# Computed electron affinity, ionisation energy and minimum direct gap of films that contain zinc

Here we have 8 films that contain zinc. Their electron affinity, ionisation energy and minimum direct gap were computed with HSEsol, using the unnamed plane-wave code. The structures used here had already been relaxed with PBEsol.

```
crystal,crystal structure,film,electron affinity (eV),ionisation energy (eV),minimum direct gap (eV)
Mg2Zn2CdS5(11-20),R3m,7.9 Å,3.285,6.81,3.5
Zn3CdO4(100),–,"11 Å, Cd at the surface",4.434,6.55,2.1
Mg3ZnO4(110),P4/mmm,8.5 Å,1.779,5.81,4.4
MgZn3O4(100),–,"11 Å, Mg at the surface",3.414,6.38,3.0
Mg2Zn3S5(11-20),R3m,7.7 Å,3.028,6.93,3.9
Zn3Hg2S5(11-20),R3m,7.8 Å,4.098,6.50,2.4
BaSrZn2S2O2(010),Amm2,3.9 Å,1.984,5.85,3.9
Zn5TeSe4(100),I-4m2,4.1 Å,2.992,5.91,2.9
```

Looking at the minimum direct gap, Mg3ZnO4(110) sits at the top with 4.4 eV, while Zn3CdO4(100) is at the bottom with 2.1 eV. If you compare crystals two at a time, the one with the larger minimum direct gap mostly has the smaller electron affinity. The tendency does not hold for Mg2Zn2CdS5(11-20) and Zn5TeSe4(100). The minimum direct gap is 3.5 eV for Mg2Zn2CdS5(11-20) and 2.9 eV for Zn5TeSe4(100), while the electron affinity is 3.285 eV and 2.992 eV respectively, so the electron affinity of Mg2Zn2CdS5(11-20) is larger.